The table reports mean nearest-neighbour distance and surface energy for 9 films with (11-20) faces. These values were not measured but calculated, with PET-OMat-S in UPET 0.3.1.

```
crystal           crystal structure   film  mean nearest-neighbour distance (Å)  surface energy (J/m²)
Ni2Pd(11-20)                  P-3m1  5.3 Å                                 2.44                    1.9
FeNiPt(11-20)                  P3m1  5.3 Å                                 2.45                    2.2
CaGa2(11-20)               P6_3/mmc  6.8 Å                                 2.84                    0.8
CoNiPd(11-20)                  P3m1  3.9 Å                                 2.40                    1.9
TiAl2W3C2(11-20)               P3m1  7.5 Å                                 2.22                    2.5
Al5Ni2(11-20)                  R-3m  7.1 Å                                 2.46                    1.3
ZnTe(11-20)                  P6_422  9.2 Å                                 2.64                    0.3
CrSb(11-20)               NiAs type  4.0 Å                                 2.66                    0.7
Cr2AlC(11-20)              P6_3/mmc  5.7 Å                                 2.09                    2.6
```

The mean nearest-neighbour distance is largest for CaGa2(11-20) (2.84 Å) and smallest for Cr2AlC(11-20) (2.09 Å). In most cases, the mean nearest-neighbour distance is smaller where the surface energy is higher. The tendency does not hold for CaGa2(11-20) and ZnTe(11-20). With a surface energy of 0.8 J/m², CaGa2(11-20) exceeds ZnTe(11-20) (0.3 J/m²), but its mean nearest-neighbour distance, 2.84 Å, is larger than that of ZnTe(11-20), 2.64 Å.